Table of maximum atomic spin moment and maximum gap near the Fermi level for point defects in crystals that contain titanium

The table lists the maximum atomic spin moment and maximum gap near the Fermi level of 11 point defects in crystals that contain titanium. All values were calculated with LDA in VASP 6.6.1. The atomic positions and cells had already been relaxed with PBE.

| crystal | crystal structure | defect | max. spin moment of an atom (μB) | max. gap near the Fermi level (eV) |
|---|---|---|---|---|
| HfTiPb2O6 | P4mm | In-doped, cell of 30 atoms | 0.37 | 0.9 |
| HfTiSi2O8 | I-4m2 | P-doped, cell of 36 atoms | 0.32 | 0.9 |
| Ti2N2O | Cmc2_1 | N interstitial, cell of 31 atoms | 0.21 | 0.7 |
| TiSiO4 | I-4 | Ti vacancy, cell of 23 atoms | 0.66 | 3.0 |
| Hf3TiO8 | I-42m | H interstitial, cell of 25 atoms | 0.48 | 3.4 |
| TiSi2SnO8 | Immm | B-doped, cell of 36 atoms | 0.51 | 1.5 |
| BaSr2Ti3O9 | P-3m1 | V-doped, cell of 45 atoms | 0.59 | 1.4 |
| BaTiO3 | P6_3/mmc | Fe-doped, cell of 30 atoms | 1.72 | 0.6 |
| PbTiO3 | P4mm | Bi-doped, cell of 30 atoms | 0.21 | 1.7 |
| HfTiGe2O8 | I-4m2 | Ga-doped, cell of 24 atoms | 0.09 | 2.8 |
| KLaTi2O6 | Amm2 | Ti vacancy (site 1 of 2), cell of 29 atoms | 0.61 | 1.8 |

The maximum gap near the Fermi level ranges from 0.6 eV for Fe-doped BaTiO3 to 3.4 eV for the H interstitial in Hf3TiO8. Is the maximum atomic spin moment related to the maximum gap near the Fermi level here? The table shows no clear link.